# A table of films that contain cadmium with their work function and mean nearest-neighbour distance

We list below the work function and mean nearest-neighbour distance of 10 films that contain cadmium. None of these numbers is measured: all come from PBEsol calculations run in SIESTA 5.4.2.

| crystal | crystal structure | film | work function (eV) | mean nearest-neighbour distance (Å) |
|---|---|---|---|---|
| CaCd3(111) | – | 13 Å, Ca at the surface | 2.96 | 3.127 |
| Ca3La2Cd15(111) | – | 13 Å, La at the surface | 2.58 | 3.108 |
| Mg9Cd6Sn5(0001) | – | 13 Å, Cd at the surface | 3.86 | 3.093 |
| Cd3Ge2(111) | – | 13 Å, Ge at the surface | 4.25 | 2.983 |
| LiCd(111) | Fd-3m | 7.6 Å | 3.61 | 2.793 |
| Cd2TeSe(100) | P4/nmm | 6.2 Å | 4.83 | 2.778 |
| SrCdSi3(100) | I4mm | 9.3 Å | 3.41 | 2.628 |
| CdO(110) | rock salt | 10.1 Å | 4.72 | 2.283 |
| MgCd2O3(10-10) | P-3m1 | 8.4 Å | 5.00 | 2.131 |
| Mn2CdO3(110) | – | 9 Å, Cd at the surface | 4.28 | 2.086 |

In most of the table, the work function falls as the mean nearest-neighbour distance rises, so that a larger mean nearest-neighbour distance tends to come with a smaller work function. Cd3Ge2(111) and SrCdSi3(100) go against this. Although Cd3Ge2(111) has the larger mean nearest-neighbour distance of the two (2.983 Å and 2.628 Å), its work function of 4.25 eV is larger than the 3.41 eV of SrCdSi3(100). A further exception is found for Cd2TeSe(100) and Mn2CdO3(110). The mean nearest-neighbour distance of Cd2TeSe(100) is larger (2.778 Å against 2.086 Å), but its work function of 4.83 eV is larger than the 4.28 eV of Mn2CdO3(110). Splitting the table in two, we find a mean work function of 4.67 eV for the 3 crystals that contain oxygen and of 3.64 eV for the rest. The work function is largest for MgCd2O3(10-10), at 5.00 eV, and smallest for Ca3La2Cd15(111), at 2.58 eV. Ca3La2Cd15(111) and Mg9Cd6Sn5(0001) have nearly the same mean nearest-neighbour distance, 3.108 Å and 3.093 Å, but clearly different work functions: 2.58 eV and 3.86 eV.